### Lattice parameter c, elastic constant C13 and c-axis phonon-limited resistivity at 300 K computed for crystals of space group I-4m2 that contain molybdenum

The table below lists the lattice parameter c, elastic constant C13 and c-axis phonon-limited resistivity at 300 K of 7 crystals of space group I-4m2 that contain molybdenum, calculated with PBEsol in the unnamed code.

```
crystal,c (Å),C13 (GPa),c-axis phonon-limited resistivity at 300 K (μΩ cm)
TiMoC,8.4857,127.6,42
Ti2Mo2CN,8.4246,132.4,82
VMoC,8.0645,135.7,116
Ta2Mo2CN,8.0270,174.9,28
WMoC,7.9847,173.9,25
TiMoN,7.9472,154.3,57
CoCuRhMo,7.5471,202.1,55
```

- The elastic constant C13 is highest for CoCuRhMo and lowest for TiMoC, at 202.1 GPa and 127.6 GPa respectively.
- In general, the larger the lattice parameter c, the lower the elastic constant C13, although the trend is not strict.
- Compare Ta2Mo2CN and TiMoN: the lattice parameter c is 8.0270 Å for Ta2Mo2CN and 7.9472 Å for TiMoN, so Ta2Mo2CN has the larger lattice parameter c. Its elastic constant C13, however, is higher: 174.9 GPa against 154.3 GPa.
- Compare VMoC and Ta2Mo2CN. Their lattice parameters c are close (8.0645 Å and 8.0270 Å), while their elastic constants C13 are not (135.7 GPa and 174.9 GPa).
- Split the table into the 3 crystals that contain titanium and the rest. The mean elastic constant C13 is 138.1 GPa for the first group and 171.7 GPa for the second.